Listed below are 7 films that contain scandium with their ionisation energy, band gap and electron affinity. The values were calculated in VASP 6.6.1 at the RPBE level. The calculations used structures previously relaxed with PBEsol.

| crystal | crystal structure | film | ionisation energy (eV) | band gap (eV) | electron affinity (eV) |
|---|---|---|---|---|---|
| ScAlO3(11-20) | R3c | 7.6 Å | 6.39 | 3.8 | 2.6 |
| YScO3(100) | C2/m | 11.6 Å | 5.76 | 3.8 | 1.9 |
| Sc2TaNbO8(001) | Immm | 10.3 Å | 6.87 | 2.1 | 4.7 |
| ScAlGaN3(010) | Imm2 | 6.5 Å | 4.29 | 2.0 | 2.3 |
| ScAgS2(11-20) | R3m | 7.4 Å | 5.54 | 1.7 | 3.8 |
| ScAlN2(101) | I4_1/amd | 7.7 Å | 3.20 | 1.4 | 1.8 |
| Sc3In2N5(010) | Immm | 4.6 Å | 3.87 | 1.1 | 2.7 |

The 3 crystals that contain oxygen had a mean band gap of 3.2 eV, the others one of 1.6 eV. In most cases, a higher ionisation energy went with a larger band gap. The tendency did not hold for Sc2TaNbO8(001) and YScO3(100). Sc2TaNbO8(001) had an ionisation energy of 6.87 eV and a band gap of 2.1 eV, while YScO3(100) had 5.76 eV and 3.8 eV, so the higher ionisation energy came with the smaller band gap.